The shear modulus, formation energy and longitudinal speed of sound of crystals that contain germanium

The following table holds results for 20 crystals that contain germanium, namely their shear modulus, formation energy and longitudinal speed of sound. These were computed with r2SCAN in VASP.

```
crystal,structure,shear modulus (GPa),formation energy (eV/atom),longitudinal speed of sound (km/s)
K2GeSnSb2,P3m1,16.47,-0.37,3.414
TiGe2O6,C2,16.45,-2.23,3.601
GeS2,I-42d,16.51,-0.41,3.844
GeSn,P-3m1,26.44,0.04,3.969
ThOs2Ge2,I4/mmm,83.73,-0.52,4.617
BeAg2GeS4,I-42m,26.24,-0.49,4.870
Ta2NbGe3,P-3m1,73.78,0.00,4.973
SrAlGeH,P3m1,43.51,-0.62,5.271
Si2GeO6,C2,37.04,-2.62,5.337
WGe2,I4/mmm,155.93,0.12,5.749
FeCoRuGe,F-43m,82.93,-0.21,5.915
BaGe2PbO6,Fm-3m,119.53,-1.94,6.383
WSiGe,I4mm,182.58,-0.06,6.409
Si5Ge2Sn,Amm2,57.08,0.08,6.471
SiGe,P6_3mc,63.36,0.02,6.549
SiGe,wurtzite,63.50,0.04,6.611
GeSnO4,Cmmm,118.87,-1.86,7.680
Si3GeC2,Cmc2_1,129.82,0.03,9.361
Ge2SiN4,spinel,213.28,-0.38,9.811
SiGeO4,Cmmm,183.36,-2.36,9.946
```

As a general tendency, the longitudinal speed of sound and the shear modulus rise together: crystals whose longitudinal speed of sound is higher usually have a higher shear modulus. This does not hold for SiGe (wurtzite) and WGe2. Although SiGe (wurtzite) has the higher longitudinal speed of sound of the two (6.611 km/s against 5.749 km/s), its shear modulus is lower, at 63.50 GPa against 155.93 GPa. The comparison of Si5Ge2Sn with ThOs2Ge2 gives a further exception. Although Si5Ge2Sn reaches a higher longitudinal speed of sound of 6.471 km/s, compared with 4.617 km/s for ThOs2Ge2, its shear modulus (57.08 GPa) is lower than that of ThOs2Ge2 (83.73 GPa).